What follows are calculated formation energy, net spin moment per atom outside the frozen 4f shells and volume per atom for 11 crystals that contain iron. I did the calculations in VASP at the PBE level. The column with the mean atomic mass is taken from the formula, not from the calculations.

| crystal | structure | formation energy (eV/atom) | net moment per atom, without frozen 4f (μB) | mean atomic mass (u) | volume per atom (Å³) |
|---|---|---|---|---|---|
| Sm4Fe3Sn8 | Pmm2 | -0.357 | 0.08 | 115 | 24.2 |
| Tb5Zn2In2Fe2 | Pbam | -0.242 | 0.22 | 115 | 22.6 |
| Tb3CdFe2 | Fd-3m | 0.053 | 0.52 | 117 | 22.5 |
| Ho2Ga8Fe | P4/mmm | -0.440 | 0.00 | 86 | 18.2 |
| Dy4FeNi2Si12 | Pmm2 | -0.565 | 0.06 | 61 | 17.0 |
| TbIn4Fe6Si2 | P6/mmm | -0.195 | 0.00 | 78 | 15.6 |
| DyZn2Fe4Si4 | I-42m | -0.312 | 0.34 | 57 | 14.8 |
| SmFe2SiC | Cmcm | -0.474 | 0.00 | 60 | 13.7 |
| Nd4Fe16B3C | P-6m2 | -0.113 | 1.25 | 63 | 13.3 |
| ErFe2SiC | Cmcm | -0.546 | 0.00 | 64 | 12.9 |
| Tm3FeB5C2 | Cmcm | -0.421 | 0.16 | 58 | 11.0 |

I see a general trend: a larger net spin moment per atom outside the frozen 4f shells usually comes with a higher formation energy. An exception I noticed is Tm3FeB5C2: its net spin moment per atom outside the frozen 4f shells of 0.16 μB is above the 0.00 μB of TbIn4Fe6Si2, but its formation energy, -0.421 eV/atom, is lower than the -0.195 eV/atom I get for TbIn4Fe6Si2.